Listed are 15 crystals that contain scandium with their effective electron mass, effective hole mass and density, all calculated with PBE+D3(BJ) as implemented in VASP.

| crystal | structure | electron mass (mₑ) | hole mass (mₑ) | density (g/cm³) |
|---|---|---|---|---|
| ScB7N8 | Amm2 | 1.3 | 5.23 | 2.518 |
| ScAgP2S6 | P-31c | 2.3 | 1.62 | 3.296 |
| Sc2AlB3N6 | P-6 | 1.2 | 1.49 | 2.703 |
| ScB6N7 | Fmm2 | 0.7 | 1.08 | 2.655 |
| Sc2Zn2S5 | P-3m1 | 0.4 | 1.04 | 3.803 |
| Sc2Se3 | R-3m | 0.5 | 0.68 | 4.663 |
| ScAlTeSe2 | R3m | 0.4 | 0.40 | 4.934 |
| ScSb3Te2Se4 | R3m | 0.4 | 0.31 | 6.010 |
| ScBi2SbSe6 | R3m | 0.2 | 0.28 | 6.616 |
| ScSb3Te4Se2 | R3m | 0.4 | 0.26 | 6.148 |
| Sc2Te2Se | R3m | 0.5 | 0.25 | 5.230 |
| Sc4Sb3AsTe4Se8 | R3m | 0.4 | 0.23 | 5.689 |
| Sc2SbAsTe2Se4 | Pm | 0.5 | 0.19 | 5.660 |
| ScSb3Te5S | R3m | 0.2 | 0.18 | 6.160 |
| ScSb3Te4Se2 | Pm | 0.3 | 0.13 | 6.182 |

ScBi2SbSe6 has the highest density in the table (6.616 g/cm³), and ScB7N8 has the lowest density (2.518 g/cm³). Crystals with a higher density mostly have a smaller effective electron mass, though not without exception. The tendency does not hold for Sc2SbAsTe2Se4 and Sc2Zn2S5. With a higher density (5.660 g/cm³ against 3.803 g/cm³), Sc2SbAsTe2Se4 still has a larger effective electron mass (0.5 mₑ against 0.4 mₑ). ScAgP2S6 is also an exception: its density of 3.296 g/cm³ is higher than the 2.655 g/cm³ of ScB6N7, yet its effective electron mass of 2.3 mₑ is larger than that of ScB6N7 (0.7 mₑ).